The density and band gap of 17 crystals that contain magnesium are shown below. They were computed with the unnamed plane-wave code at the HSE06 level.

| crystal | structure | density (g/cm³) | band gap (eV) |
|---|---|---|---|
| Mg2C | antifluorite | 2.54 | 1.4 |
| Mg5CdS6 | Cm | 2.55 | 4.0 |
| Mg2CdS3 | Cc | 3.02 | 3.6 |
| Mg4VO5 | I4/m | 4.01 | 2.7 |
| MgSiSb2 | I-42d | 4.09 | 1.5 |
| MgZn2P2 | P-3m1 | 4.12 | 1.2 |
| MgSe | rock salt | 4.20 | 2.7 |
| SrMgO2 | P4/mmm | 4.31 | 3.4 |
| MgZnTe2 | I-42d | 4.57 | 2.7 |
| MgZn3Se4 | Pm | 4.64 | 2.6 |
| MgCuAgSiSe4 | I-4 | 4.72 | 1.8 |
| Mg2SiGeSe6 | R3 | 4.77 | 1.1 |
| MgScCu2 | Heusler | 4.94 | 0.0 |
| Mg5ZnTe6 | P-31m | 5.12 | 0.5 |
| Mg2NbO3 | Immm | 5.31 | 0.0 |
| MgSn2Sb2 | R-3m | 5.93 | 0.0 |
| MgZn2Hg2Te5 | I-4m2 | 6.11 | 1.1 |

Most crystals with a higher density show a smaller band gap. Compare SrMgO2 and Mg2C. The density is 4.31 g/cm³ for SrMgO2 and 2.54 g/cm³ for Mg2C. The band gap is 3.4 eV for SrMgO2 and 1.4 eV for Mg2C. So SrMgO2 has the higher density but the larger band gap. Mg2C and Mg5CdS6 have nearly the same density, 2.54 g/cm³ and 2.55 g/cm³. Their band gap differs clearly, at 1.4 eV and 4.0 eV.